Below you will find 9 crystals of space group P-6m2. Their minimum direct gap, density and volume per atom were calculated with optB88-vdW, and SIESTA was the program used. The column with the mean atomic mass is worked out from the formula and is not an output of the calculations.

\begin{tabular}{lrrrr}
\hline
crystal & mean atomic mass (u) & minimum direct gap (eV) & density (g/cm³) & volume per atom (Å³) \\
\hline
BN & 12.41 & 4.3 & 2.336 & 8.8 \\
AlBN2 & 16.45 & 3.0 & 2.423 & 11.3 \\
MgZnO2 & 30.42 & 2.1 & 4.381 & 11.5 \\
La2BeP2Te & 79.40 & 1.7 & 4.111 & 32.1 \\
GeSiC2 & 31.18 & 1.5 & 3.318 & 15.6 \\
WMoS4 & 68.01 & 1.5 & 6.125 & 18.4 \\
La2CdP2Te & 96.63 & 1.5 & 4.605 & 34.8 \\
WMoO4 & 57.30 & 1.2 & 8.300 & 11.5 \\
GaInS2 & 62.17 & 0.7 & 4.191 & 24.6 \\
\hline
\end{tabular}

Looking down the column, La2CdP2Te has the largest volume per atom in the table (34.8 Å³), while BN has the smallest (8.8 Å³). As a general pattern, the volume per atom tends to be larger where the mean atomic mass is higher. Some crystals may not follow it. Looking closely, WMoS4 and GaInS2 do not fit the pattern. The mean atomic mass is 68.01 u for WMoS4 and 62.17 u for GaInS2, while the volume per atom is 18.4 Å³ for WMoS4 and 24.6 Å³ for GaInS2, so the volume per atom of WMoS4 is smaller.